The table below lists the elastic constant C12, elastic constant C11, mean nearest-neighbour distance and minimum optical phonon frequency of 17 crystals that contain platinum. I calculate all values with PET-OMat-S in UPET.

| crystal | C12 (GPa) | C11 (GPa) | mean nearest-neighbour distance (Å) | min. optical phonon at Γ (cm⁻¹) |
|---|---|---|---|---|
| SrZrPt4 (F-43m) | 122 | 215.9 | 2.870 | 29.52 |
| Pt4Mo (I4/m) | 188 | 366.6 | 2.751 | 107.39 |
| LuPt5 (P6/mmm) | 155 | 271.3 | 2.739 | -33.37 |
| FePt9 (P-6m2) | 202 | 303.3 | 2.731 | 14.66 |
| Mg2PtSn (P6_3/mmc) | 108 | 154.4 | 2.724 | 52.28 |
| PtRu4 (P-3m1) | 179 | 496.3 | 2.655 | 30.71 |
| Zn3Ni3AuPt (P-4m2) | 138 | 196.8 | 2.648 | 77.94 |
| Pd3Pt2Ge2Sn3 (P3m1) | 84 | 85.8 | 2.640 | 34.61 |
| NiCu6Pt (Fm-3m) | 137 | 196.9 | 2.586 | 89.39 |
| Mn3FeNi3Pt (P-4m2) | 114 | 184.9 | 2.535 | 98.83 |
| Al6NiPt3 (P3m1) | 101 | 231.3 | 2.505 | 68.89 |
| PtRuSiGe (P4mm) | 207 | 169.2 | 2.502 | 96.21 |
| Ni6Pt (R-3m) | 152 | 361.6 | 2.482 | 51.98 |
| HfPtRuSi2 (I-4m2) | 175 | 291.0 | 2.480 | 66.73 |
| MnFe2Co5Pt2 (P4mm) | 130 | 250.5 | 2.471 | 60.17 |
| CoPtSi2Ge2 (R-3m) | 100 | 168.1 | 2.403 | 67.84 |
| MnPtO3 (R3c) | 151 | 266.2 | 2.066 | 138.87 |

Pd3Pt2Ge2Sn3 has the lowest elastic constant C11, 85.8 GPa, and PtRu4 the highest, 496.3 GPa. On the whole, the elastic constant C11 rises with the elastic constant C12: where the elastic constant C12 is higher, the elastic constant C11 tends to be higher too. Against this tendency, PtRuSiGe has a higher elastic constant C12 than MnPtO3 (207 GPa against 151 GPa) and yet a lower elastic constant C11 (169.2 GPa against 266.2 GPa). In this table, a negative frequency stands for an imaginary one. Wherever a negative value shows up, the structure is not stable in this form. This kind of calculation leaves open whether each of these crystals can be made, and a few of them exist only on paper.